The following data cover 6 crystals of space group P6_3/mmc that contain rhenium. For each, the table gives the volume per atom and lattice parameter c, calculated with PBEsol in CP2K.

| crystal | volume per atom (Å³) | c (Å) |
|---|---|---|
| ReC2 | 9.5 | 6.6863 |
| ReB2 | 9.0 | 7.4517 |
| TiRe2 | 15.9 | 8.3413 |
| ZrRe2 | 17.0 | 8.5862 |
| Ga2Re | 15.9 | 9.1477 |
| Al2Re | 16.3 | 9.2442 |

The largest lattice parameter c in the table belongs to Al2Re (9.2442 Å). The smallest lattice parameter c belongs to ReC2 (6.6863 Å). The volume per atom and the lattice parameter c tend to go together here. Where the volume per atom is larger, the lattice parameter c is mostly larger as well. ReC2 and ReB2 show an exception. The volume per atom is larger for ReC2 (9.5 Å³, against 9.0 Å³ for ReB2), yet the lattice parameter c of ReC2 is smaller: 6.6863 Å against 7.4517 Å.